Data set on crystals of space group P-62m: density of states near the Fermi level and formation energy

The table below lists the density of states near the Fermi level and formation energy of 10 crystals of space group P-62m, as calculated with r2SCAN in GPAW 26.7.0. The mean atomic mass listed for each crystal is fixed by its formula rather than computed.

```
crystal    DOS within 0.2 eV of the Fermi level (states/eV per atom)  formation energy (eV/atom)  mean atomic mass (u)
YMgTl                                                           0.17                       -0.48                 105.9
GaAg2                                                           0.28                       -0.03                  95.2
Hf3Cu4Ge2                                                       0.31                       -0.47                 103.9
TaAs                                                            0.40                       -0.03                 127.9
ZrRuSi                                                          0.42                       -1.00                  73.5
Ta2NbC3                                                         0.55                       -0.25                  81.8
HfRhGe                                                          0.58                       -0.93                 118.0
MnFeBi                                                          0.61                        0.47                 106.6
ZrRuP                                                           0.61                       -1.21                  74.4
ScHf5                                                           0.63                       -0.01                 156.2
```

The mean atomic masses and densities of states near the Fermi level in the table show no consistent connection. A comparison of ZrRuSi and ZrRuP shows that a similar mean atomic mass (73.5 u, 74.4 u) does not imply a similar density of states near the Fermi level (0.42 states/eV per atom, 0.61 states/eV per atom). The lowest density of states near the Fermi level was calculated for YMgTl, 0.17 states/eV per atom, whereas ScHf5 reaches the highest density of states near the Fermi level in the set, 0.63 states/eV per atom.